Films with (110) faces: calculated surface energy and mean nearest-neighbour distance

Below are 8 films with (110) faces. For each one, unnamed-code calculations at the r2SCAN level give the surface energy and mean nearest-neighbour distance shown.

| crystal | crystal structure | film | surface energy (J/m²) | mean nearest-neighbour distance (Å) |
|---|---|---|---|---|
| TiAlCoRu(110) | F-43m | 6.3 Å | 2.75 | 2.4823 |
| PtSi(110) | Pnma | 4.5 Å | 1.53 | 2.3435 |
| BaB6(110) | Pm-3m | 12.0 Å | 2.76 | 1.9071 |
| TiSi(110) | Pnma | 6.3 Å | 1.93 | 2.4286 |
| MgF2(110) | rutile | 9.8 Å | 0.79 | 1.9443 |
| RuO2(110) | rutile | 12.6 Å | 1.41 | 1.9191 |
| Ta2CN(110) | Cmc2_1 | 12.4 Å | 2.90 | 2.1665 |
| Al5Co2NiIr2(110) | P2/m | 10.6 Å | 2.75 | 2.4328 |

The surface energy ranges from 0.79 J/m² for MgF2(110) up to 2.90 J/m² for Ta2CN(110). This set of crystals shows no clear link between surface energy and mean nearest-neighbour distance. A similar surface energy does not guarantee a similar mean nearest-neighbour distance: BaB6(110) and Al5Co2NiIr2(110) have 2.76 J/m² and 2.75 J/m², but 1.9071 Å and 2.4328 Å.